The electron affinity and minimum direct gap shown below were computed for 15 films that contain copper using PBEsol in the unnamed code.

```
crystal,crystal structure,film,electron affinity (eV),minimum direct gap (eV)
Cu2GeTeS2(100),Imm2,7.8 Å,4.80,0.2
Cs2NbCuSe4(100),Fddd,5.7 Å,3.66,0.2
CuSiAsS(11-20),R3m,9.4 Å,4.90,0.5
CuP2(110),P2_1/c,3.5 Å,4.53,0.6
GaCuO2(11-20),R-3m,5.9 Å,4.14,0.7
LiCuS(101),P4_2/mmc,6.4 Å,2.66,0.9
Al2CuAsSe2(100),I-4m2,3.9 Å,4.04,0.9
InCuSe2(110),I-42d,6.1 Å,4.54,0.9
ScGaCu2O4(11-20),P-3m1,7.7 Å,3.43,1.0
HfCu2Se3(110),C2/m,7.5 Å,4.23,1.0
Sc2InCu3O6(11-20),–,"10 Å, In at the surface",3.56,1.1
SrCu2SiS4(100),I-42m,12.3 Å,3.27,1.5
BaSrCu2O3(100),–,"13 Å, Sr at the surface",2.27,1.8
CuAgI2(11-20),P3m1,4.3 Å,2.94,2.1
Sc2AlCu3O6(11-20),–,"10 Å, Al at the surface",3.05,2.2
```

A larger minimum direct gap generally goes along with a smaller electron affinity in this set. Among the departures from this tendency is InCuSe2(110). Its minimum direct gap of 0.9 eV exceeds the 0.2 eV of Cs2NbCuSe4(100), whereas its electron affinity (4.54 eV) is larger than the 3.66 eV found for Cs2NbCuSe4(100). The largest electron affinity in the table belongs to CuSiAsS(11-20) (4.90 eV), and the smallest to BaSrCu2O3(100) (2.27 eV).